Using VASP with optB86b-vdW, the band gaps were calculated for 8 crystals with the cubic perovskite structure. The table shows the results. The crystal structures were relaxed beforehand with r2SCAN, a different method from the one used for these values. Unlike the other columns, the mean atomic mass is not calculated but taken from the formula.

```
crystal	band gap (eV)	mean atomic mass (u)
TlHgBr3	0.000	128.9
RbHgBr3	0.000	105.2
CsHgBr3	0.000	114.6
KHgBr3	0.000	95.9
CsSnBr3	0.549	98.3
CsPbI3	1.419	144.2
CsPbBr3	1.678	116.0
CsPbCl3	2.094	89.3
```

Comparing the mean atomic mass with the band gap does not reveal any clear pattern here. A mean band gap of 1.730 eV is found for the 3 crystals that contain lead, and one of 0.110 eV for the others. Take CsHgBr3 (mean atomic mass 114.6 u, band gap 0.000 eV) and CsPbBr3 (mean atomic mass 116.0 u, band gap 1.678 eV): nearly the same mean atomic mass, but clearly different band gap.